Below are the minimum direct gap and effective electron mass for 12 crystals of three elements. All values come from r2SCAN+rVV10 calculations that I ran in the unnamed code. I did not relax the structures in this step. They had been relaxed with rVV10 beforehand.

```
crystal   structure  minimum direct gap (eV)  electron mass (mₑ)
WMo3O12          Pm                      2.6                0.95
Ge3Sn5O8         Cm                      2.3                0.41
GePbO2       P4/nmm                      1.9                0.37
Cr3WO12          Pm                      1.5                1.87
Bi4Se3S3         Pm                      1.4                0.56
Pb2SeS         Amm2                      1.2                0.17
Ge2SeS         Amm2                      1.0                0.26
WMo3Te8       P-6m2                      0.9                0.54
MnSbS3          R-3                      0.9                1.00
Sn2SeS         Amm2                      0.8                0.22
ZnSiSe3          Cm                      0.8                1.00
ZnGeO2         Pmma                      0.3                0.47
```

I find the largest effective electron mass for Cr3WO12, 1.87 mₑ, and the smallest effective electron mass for Pb2SeS, 0.17 mₑ. There is no consistent pattern linking effective electron mass to minimum direct gap among these entries.